# Crystals that contain zinc: minimum direct gaps

The following data cover 12 crystals that contain zinc. Their minimum direct gaps were calculated with HSE06, using VASP. The structures used had previously been relaxed with r2SCAN. The mean atomic mass is not a calculated result but follows from the formula. Whether every crystal listed here can actually be made is not established by these calculations. Some are known only on paper.

\begin{tabular}{lrrr}
\hline
crystal & structure & minimum direct gap (eV) & mean atomic mass (u) \\
\hline
ZnCd5Te4Se2 & P3m1 & 1.1 & 107.98 \\
ZnSnSb2 & I-42d & 0.5 & 106.90 \\
BaSrZnP2 & Cmc2\_1 & 1.5 & 70.46 \\
MgZn5Se6 & Pmm2 & 2.6 & 68.75 \\
ZnBeSi2As4 & I-42m & 1.4 & 53.78 \\
MgZnAsCl & P3m1 & 0.4 & 50.01 \\
ZnCu2GeS4 & I-4 & 2.0 & 49.17 \\
LiZnAs & half-Heusler & 1.6 & 49.08 \\
ZnGeO2 & Cmmm & 1.8 & 42.50 \\
MgZn4O5 & R-3m & 3.2 & 36.58 \\
Zn2As2O7 & C2/m & 4.5 & 35.69 \\
KZnF3 & cubic perovskite & 8.0 & 32.29 \\
\hline
\end{tabular}

The mean atomic masses and minimum direct gaps broadly run in opposite directions: crystals with a higher mean atomic mass mostly show a smaller minimum direct gap. The tendency does not hold for BaSrZnP2 and MgZnAsCl. Here the crystal with the higher mean atomic mass, BaSrZnP2 (70.46 u against 50.01 u), has the larger minimum direct gap (1.5 eV against 0.4 eV). MgZn5Se6 and LiZnAs likewise break the trend. The mean atomic mass of MgZn5Se6 is higher, at 68.75 u compared with 49.08 u, whereas its minimum direct gap is larger: 2.6 eV against 1.6 eV for LiZnAs. Of the crystals listed, KZnF3 has the largest minimum direct gap (8.0 eV) and MgZnAsCl the smallest minimum direct gap (0.4 eV).